Crystals that contain strontium: Fermi velocity, formation energy and density

The table lists the Fermi velocity, formation energy and density of 7 crystals that contain strontium. All values were calculated with r2SCAN+D3(BJ)-ATM in the unnamed plane-wave code.

```json
[
  {"crystal": "SrLiO2", "structure": "P4/mmm", "mean Fermi velocity (×10⁵ m/s)": 2.4, "formation energy (eV/atom)": -2.063, "density (g/cm³)": 4.02},
  {"crystal": "SrCuO2", "structure": "P4/mmm", "mean Fermi velocity (×10⁵ m/s)": 6.9, "formation energy (eV/atom)": -1.961, "density (g/cm³)": 5.84},
  {"crystal": "SrAgO2", "structure": "P4/mmm", "mean Fermi velocity (×10⁵ m/s)": 8.4, "formation energy (eV/atom)": -1.698, "density (g/cm³)": 6.44},
  {"crystal": "SrGa2", "structure": "P6/mmm", "mean Fermi velocity (×10⁵ m/s)": 5.7, "formation energy (eV/atom)": -0.610, "density (g/cm³)": 4.96},
  {"crystal": "SrGe2", "structure": "P6/mmm", "mean Fermi velocity (×10⁵ m/s)": 7.3, "formation energy (eV/atom)": -0.500, "density (g/cm³)": 5.11},
  {"crystal": "SrSi2", "structure": "P6/mmm", "mean Fermi velocity (×10⁵ m/s)": 6.6, "formation energy (eV/atom)": -0.385, "density (g/cm³)": 3.56},
  {"crystal": "SrB2", "structure": "P6/mmm", "mean Fermi velocity (×10⁵ m/s)": 4.2, "formation energy (eV/atom)": 0.092, "density (g/cm³)": 4.37}
]
```

Sorting by Fermi velocity roughly sorts the crystals by density as well. Where the Fermi velocity is higher, the density is usually higher. An example against the trend is SrSi2. Its Fermi velocity of 6.6 ×10⁵ m/s exceeds the 4.2 ×10⁵ m/s of SrB2. Its density of 3.56 g/cm³ is nonetheless lower than that of SrB2, which is 4.37 g/cm³.